# Crystals that contain thorium, calculated formation energy and volume per atom

Calculations with r2SCAN+SOC in the unnamed code were performed for 14 crystals that contain thorium, and the resulting formation energy and volume per atom are collected in the table below.

```
crystal	formation energy (eV/atom)	volume per atom (Å³)
Th2GaH4 (I4/mcm)	-0.591	13.3
ThGa2C (R-3m)	0.029	19.2
ThAl2Pt (Cmcm)	-0.890	20.1
ThLaRu6B4 (P6/mmm)	-0.500	13.5
ThNCl (P4/nmm)	-2.439	19.5
Th4AsP3Te4 (I-42m)	-1.340	26.9
Th2Sn (I4/mcm)	-0.527	31.3
ThSi2 (I4/mmm)	-0.238	20.5
Th2InH4 (I4/mcm)	-0.559	14.1
ThSi (CsCl type)	-0.374	24.0
ThPt3 (P6_3/mmc)	-1.108	18.8
ThSi2 (I4_1/amd)	-0.615	20.5
ThAl3 (P6_3/mmc)	-0.439	21.2
Th2AlH4 (I4/mcm)	-0.514	13.5
```

No consistent connection is found between the volume per atom and the formation energy of the crystals listed.